Densities of states near the Fermi level for a set of crystals that contain tungsten

The table below gives the calculated densities of states near the Fermi level of 15 crystals that contain tungsten, obtained with PBEsol in GPAW with local orbitals. Unlike the other columns, the mean atomic mass comes straight from the formula rather than from the calculations.

| crystal | DOS within 0.2 eV of the Fermi level (states/eV per atom) | mean atomic mass (u) |
|---|---|---|
| CuW (CsCl type) | 1.061 | 123.69 |
| ZrVWC3 (P3m1) | 0.473 | 60.34 |
| HfWO4 (Cmmm) | 0.712 | 71.05 |
| WMoSe6 (Amm2) | 0.565 | 94.20 |
| ZrTaWC3 (P3m1) | 0.344 | 82.01 |
| WP (Pnma) | 0.394 | 107.41 |
| WSiO4 (F-43m) | 0.783 | 45.99 |
| WSiC2 (P3m1) | 0.333 | 58.99 |
| RuWP2 (Pmn2_1) | 0.596 | 86.71 |
| Sr2CdWS6 (I4/m) | 0.237 | 66.39 |
| ZrNbWC3 (P3m1) | 0.358 | 67.33 |
| VWSi (half-Heusler) | 0.886 | 87.62 |
| WSiC2 (I-42d) | 0.623 | 58.99 |
| WS3 (ReO3 type) | 0.646 | 70.00 |
| CuW (P4/nmm) | 0.534 | 123.69 |

At the top end, CuW (CsCl type) reaches a density of states near the Fermi level of 1.061 states/eV per atom, and at the bottom end Sr2CdWS6 has 0.237 states/eV per atom. Knowing the mean atomic mass of a crystal here says little about its density of states near the Fermi level.